For 15 crystals of space group R3m, the table reports elastic constant C44 and Poisson's ratio as obtained from calculations with PBEsol. These calculations were carried out in the unnamed code. The mean atomic mass is not a calculated result. It follows directly from the chemical formula.

```json
[
  {"crystal": "Al5AsP3N", "C44 (GPa)": 37, "mean atomic mass (u)": 32, "Poisson's ratio": 0.32},
  {"crystal": "B5SbAsP3", "C44 (GPa)": 114, "mean atomic mass (u)": 34, "Poisson's ratio": 0.17},
  {"crystal": "GaBP2", "C44 (GPa)": 73, "mean atomic mass (u)": 36, "Poisson's ratio": 0.21},
  {"crystal": "Sc3GaInN5", "C44 (GPa)": 92, "mean atomic mass (u)": 39, "Poisson's ratio": 0.27},
  {"crystal": "ZnCdO2", "C44 (GPa)": 17, "mean atomic mass (u)": 52, "Poisson's ratio": 0.41},
  {"crystal": "NbRuCN", "C44 (GPa)": 23, "mean atomic mass (u)": 55, "Poisson's ratio": 0.37},
  {"crystal": "AlGa2In2P5", "C44 (GPa)": 36, "mean atomic mass (u)": 55, "Poisson's ratio": 0.27},
  {"crystal": "ZrTiSnPbO6", "C44 (GPa)": 26, "mean atomic mass (u)": 56, "Poisson's ratio": 0.35},
  {"crystal": "Mg2Zn2TeSe3", "C44 (GPa)": 15, "mean atomic mass (u)": 68, "Poisson's ratio": 0.33},
  {"crystal": "AlGa3InAs5", "C44 (GPa)": 33, "mean atomic mass (u)": 73, "Poisson's ratio": 0.26},
  {"crystal": "Ga4BSb2As3", "C44 (GPa)": 38, "mean atomic mass (u)": 76, "Poisson's ratio": 0.25},
  {"crystal": "Zn2TeSe", "C44 (GPa)": 23, "mean atomic mass (u)": 84, "Poisson's ratio": 0.30},
  {"crystal": "AlIn3Sb3P", "C44 (GPa)": 20, "mean atomic mass (u)": 96, "Poisson's ratio": 0.29},
  {"crystal": "ZnTe", "C44 (GPa)": 20, "mean atomic mass (u)": 96, "Poisson's ratio": 0.29},
  {"crystal": "Zn2Cd3Te5", "C44 (GPa)": 15, "mean atomic mass (u)": 111, "Poisson's ratio": 0.33}
]
```

Crystals with a higher elastic constant C44 tend to have a lower Poisson's ratio. A counterexample is found in ZrTiSnPbO6 and AlIn3Sb3P. With 26 GPa against 20 GPa, ZrTiSnPbO6 has the higher elastic constant C44. With 0.35 against 0.29, its Poisson's ratio is still higher than that of AlIn3Sb3P. Crystals that contain boron number 3 in this table. Their mean elastic constant C44 is 75 GPa, compared with 30 GPa for the others.

These calculations leave open whether each crystal can be prepared. A number of them exist only on paper.